The following table gives mean nearest-neighbour distance and density of states near the Fermi level for 9 crystals of space group P4/mmm that contain silicon. The values were obtained from PBE calculations performed with GPAW.

```json
[
  {"crystal": "ZrHfSiC", "mean nearest-neighbour distance (Å)": 2.525, "DOS within 0.2 eV of the Fermi level (states/eV per atom)": 0.19},
  {"crystal": "NiIrSi4", "mean nearest-neighbour distance (Å)": 2.393, "DOS within 0.2 eV of the Fermi level (states/eV per atom)": 0.19},
  {"crystal": "NbWSi4", "mean nearest-neighbour distance (Å)": 2.655, "DOS within 0.2 eV of the Fermi level (states/eV per atom)": 0.24},
  {"crystal": "CoPtSi4", "mean nearest-neighbour distance (Å)": 2.369, "DOS within 0.2 eV of the Fermi level (states/eV per atom)": 0.22},
  {"crystal": "TiIrSi2", "mean nearest-neighbour distance (Å)": 2.658, "DOS within 0.2 eV of the Fermi level (states/eV per atom)": 0.53},
  {"crystal": "VWSi4", "mean nearest-neighbour distance (Å)": 2.565, "DOS within 0.2 eV of the Fermi level (states/eV per atom)": 0.32},
  {"crystal": "CoPdSi4", "mean nearest-neighbour distance (Å)": 2.365, "DOS within 0.2 eV of the Fermi level (states/eV per atom)": 0.23},
  {"crystal": "TiNiSi2", "mean nearest-neighbour distance (Å)": 2.603, "DOS within 0.2 eV of the Fermi level (states/eV per atom)": 0.50},
  {"crystal": "HfMoSi4", "mean nearest-neighbour distance (Å)": 2.648, "DOS within 0.2 eV of the Fermi level (states/eV per atom)": 0.28}
]
```

Crystals with a larger mean nearest-neighbour distance tend to have a higher density of states near the Fermi level as well. The tendency does not hold for ZrHfSiC and CoPdSi4. Although ZrHfSiC has a larger mean nearest-neighbour distance (2.525 Å, against 2.365 Å for CoPdSi4), its density of states near the Fermi level of 0.19 states/eV per atom is lower than the 0.23 states/eV per atom of CoPdSi4. Although their mean nearest-neighbour distance is almost equal, at 2.658 Å for TiIrSi2 and 2.648 Å for HfMoSi4, the two differ markedly in density of states near the Fermi level: 0.53 states/eV per atom against 0.28 states/eV per atom.